**Results: band gap, ionisation energy and electron affinity for films with (100) faces**

Below are the band gap, ionisation energy and electron affinity for 10 films with (100) faces. All values are my own calculations, done with PBE in GPAW.

| crystal | crystal structure | film | band gap (eV) | ionisation energy (eV) | electron affinity (eV) |
|---|---|---|---|---|---|
| HfO2(100) | – | 10 Å, O at the surface | 4.2 | 7.70 | 3.5 |
| NbVO5(100) | Pmn2_1 | 5.6 Å | 2.2 | 7.25 | 5.1 |
| Cs2SnCl6(100) | Fm-3m | 3.8 Å | 3.0 | 6.95 | 4.0 |
| GeSnO4(100) | I-4m2 | 5.9 Å | 1.2 | 6.43 | 5.3 |
| NaCuO2(100) | C2/m | 5.7 Å | 0.5 | 5.60 | 5.1 |
| AlIn2N3(100) | Cmc2_1 | 15.4 Å | 0.8 | 5.18 | 4.4 |
| Pb6SeS5(100) | C2/m | 12.8 Å | 1.1 | 4.54 | 3.4 |
| Si2Sn(100) | C2/m | 18.5 Å, H-capped | 0.5 | 4.40 | 3.9 |
| LiBeAs(100) | – | 9 Å, Li at the surface | 1.1 | 4.22 | 3.1 |
| YZnAsO(100) | P4/nmm | 4.0 Å | 1.0 | 4.21 | 3.2 |

As a rule in this table, a larger band gap goes together with a higher ionisation energy. An exception is LiBeAs(100): its band gap is larger than that of NaCuO2(100) (1.1 eV against 0.5 eV), yet its ionisation energy is lower (4.22 eV against 5.60 eV).